## Computed minimum direct gap and ionisation energy: films that contain nitrogen

For 7 films that contain nitrogen, minimum direct gap and ionisation energy were calculated with RPBE in GPAW and are tabulated below. Relaxation of the structures was done earlier with PBEsol.

| crystal | crystal structure | film | minimum direct gap (eV) | ionisation energy (eV) |
|---|---|---|---|---|
| Ca2IN(11-20) | R-3m | 5.6 Å | 0.7 | 3.018 |
| YScIn2N4(11-20) | – | 7 Å, Y at the surface | 1.3 | 4.066 |
| ScInN2(11-20) | – | 7 Å, Sc at the surface | 1.6 | 4.501 |
| GaN(10-10) | wurtzite | 8.3 Å | 1.8 | 5.533 |
| AlN(11-20) | P6_3/mmc | 6.6 Å | 2.1 | 4.764 |
| TaNO(100) | C2/m | 6.2 Å | 2.4 | 7.261 |
| GaAlN2(11-20) | P3m1 | 6.3 Å | 2.4 | 5.718 |

Crystals whose minimum direct gap is larger tend to have a higher ionisation energy as well. One case against the tendency is AlN(11-20) versus GaN(10-10): minimum direct gap 2.1 eV against 1.8 eV, but ionisation energy 4.764 eV against 5.533 eV, so the ionisation energy of AlN(11-20) is lower.